# Films that contain ruthenium: work function and surface energy

Below are 14 films that contain ruthenium. For each, work function and surface energy were calculated with PBEsol, using SIESTA.

\begin{tabular}{lrrrr}
\hline
crystal & crystal structure & film & work function (eV) & surface energy (J/m²) \\
\hline
RhRu(11-20) & WC type & 4.0 Å & 4.34 & 3.43 \\
TiTa2Ru3(101) & P4/mmm & 5.8 Å & 3.67 & 3.15 \\
Co2RhRu2(11-20) & R3m & 7.8 Å & 4.24 & 3.08 \\
NiRuGe2(010) & Pmc2\_1 & 18.5 Å & 4.17 & 2.81 \\
AlRu(110) & CsCl type & 12.6 Å & 4.65 & 2.70 \\
TiTaRu2(110) & P4/mmm & 8.7 Å & 4.35 & 2.69 \\
Ta2CoRu(110) & P4/mmm & 6.4 Å & 4.30 & 2.60 \\
Ni2Cu2Ru(001) & C2/m & 4.1 Å & 4.19 & 2.52 \\
Al5Cu3Ru2(100) & C2/m & 12.1 Å & 4.43 & 2.47 \\
Ti2CuRu(110) & P4/mmm & 4.3 Å & 3.80 & 2.30 \\
GaRu3(0001) & P6\_3/mmc & 10.8 Å & 4.72 & 2.02 \\
SrRu2As2(100) & I4/mmm & 6.3 Å & 3.63 & 1.65 \\
Y3Ru(100) & Pnma & 10.8 Å & 1.95 & 1.30 \\
RuTeSe(010) & Pmn2\_1 & 6.2 Å & 4.62 & 1.21 \\
\hline
\end{tabular}

The work function and the surface energy show no clear relation in this table. GaRu3(0001) has the largest work function in the table, 4.72 eV. The smallest work function belongs to Y3Ru(100), with 1.95 eV. For AlRu(110) and RuTeSe(010), the work function is close: 4.65 eV and 4.62 eV. The surface energy, however, is 2.70 J/m² for AlRu(110) and 1.21 J/m² for RuTeSe(010).